The table below lists the mean nearest-neighbour distance and Young's modulus of 8 crystals of space group P4/mmm that contain chlorine, as calculated with PBE in CP2K 2026.2.

\begin{tabular}{lrr}
\hline
crystal & mean nearest-neighbour distance (Å) & Young's modulus (GPa) \\
\hline
Tl2ICl & 3.44 & 17 \\
In2ICl & 3.40 & 16 \\
CsPbI2Cl & 3.31 & 20 \\
CsPbICl2 & 3.20 & 22 \\
Cs2SnPbCl6 & 3.08 & 26 \\
Na2BrCl & 2.95 & 32 \\
Li2BrCl & 2.67 & 48 \\
LaSc2S4Cl & 2.56 & 44 \\
\hline
\end{tabular}

In general, a larger mean nearest-neighbour distance goes together with a lower Young's modulus. An exception is Tl2ICl. Its mean nearest-neighbour distance of 3.44 Å exceeds the 3.40 Å of In2ICl, but its Young's modulus, 17 GPa, is higher than that of In2ICl, 16 GPa.